Net spin moment per atom, mean nearest-neighbour distance and formation energy of crystals that contain lanthanum

For this part of the report, 7 crystals that contain lanthanum were calculated with WC in SIESTA, and their net spin moment per atom, mean nearest-neighbour distance and formation energy are given in the table.

```
crystal                    net moment per atom (μB)  mean nearest-neighbour distance (Å)  formation energy (eV/atom)
La3Sc2TiO9 (Cmmm)                              0.03                               2.1082                       -3.48
La3TiAl2O9 (Cmmm)                              0.06                               2.0453                       -3.42
La3TiO6 (P-62m)                                0.07                               2.1295                       -3.17
La6TiVO12 (P-62m)                              0.12                               2.1149                       -3.13
CaLa2MnO6 (R-3)                                0.30                               2.0313                       -3.07
LaMnO3 (cubic perovskite)                      0.72                               2.0850                       -2.89
La2MnCoO6 (R-3)                                0.60                               2.0224                       -2.66
```

I found that a higher formation energy usually went together with a larger net spin moment per atom. La2MnCoO6 and LaMnO3 went against this. With -2.66 eV/atom, La2MnCoO6 had a higher formation energy than LaMnO3, which had -2.89 eV/atom. Even so, the net spin moment per atom of La2MnCoO6, 0.60 μB, was smaller than that of LaMnO3, 0.72 μB. The mean net spin moment per atom was 0.07 μB for the 4 crystals that contain titanium and 0.54 μB for the remaining ones.